Below are longitudinal speed of sound, elastic constant C12 and elastic constant C11 of 10 crystals that contain phosphorus, all computed with PBE+D4 in CP2K.

```
crystal    structure  longitudinal speed of sound (km/s)  C12 (GPa)  C11 (GPa)
BP          wurtzite                              11.435         59      425.6
InP         wurtzite                               4.751         48      109.4
GaBP2            R3m                               7.616         45      210.7
NaCaIn3P4      P-43m                               4.488         38       76.2
In4SbAsP2      P-4m2                               4.133         30       92.3
In3SbP2         P3m1                               4.126         38       90.9
NaSrIn3P4      P-43m                               4.043         37       68.9
AlP         wurtzite                               7.964         60      157.2
InBPN           P3m1                               6.739         67      244.9
Al2SbP         P-4m2                               5.787         27      127.1
```

The longitudinal speed of sound is highest for BP, at 11.435 km/s, and lowest for NaSrIn3P4, at 4.043 km/s. The longitudinal speed of sound is mostly higher where the elastic constant C11 is higher. InBPN and AlP break the pattern. The elastic constant C11 of InBPN is higher (244.9 GPa against 157.2 GPa), but its longitudinal speed of sound is lower (6.739 km/s against 7.964 km/s). Averaged over the 3 crystals that contain boron, the longitudinal speed of sound is 8.597 km/s. Over the remaining crystals it is 5.042 km/s.